**Worked example: minimum direct gaps of crystals of space group Cmmm**

Consider the 7 crystals of space group Cmmm in the table below, whose minimum direct gaps have been obtained from PBEsol calculations run in GPAW. Before these calculations, the structures were relaxed with PBE, a different method. Note that the column for the mean atomic mass comes from the formula alone and not from the calculations.

```
crystal    mean atomic mass (u)  minimum direct gap (eV)
ZrGeO4                       38                      1.2
Sc3InN4                      38                      0.7
La2YAl3O9                    39                      3.4
Sc3AlN4                      27                      0.2
Sc3GaN4                      33                      0.4
La2ScTaO7                    56                      2.8
MoTe2O9                      41                      1.3
```

As a rule, though not without exceptions, a higher mean atomic mass goes together with a larger minimum direct gap in this table. One exception is La2ScTaO7 compared with La2YAl3O9. Its mean atomic mass of 56 u exceeds the 39 u of La2YAl3O9, while its minimum direct gap of 2.8 eV is smaller than the 3.4 eV of La2YAl3O9. Of all the crystals in the table, La2YAl3O9 has the largest minimum direct gap, 3.4 eV, and Sc3AlN4 the smallest, 0.2 eV.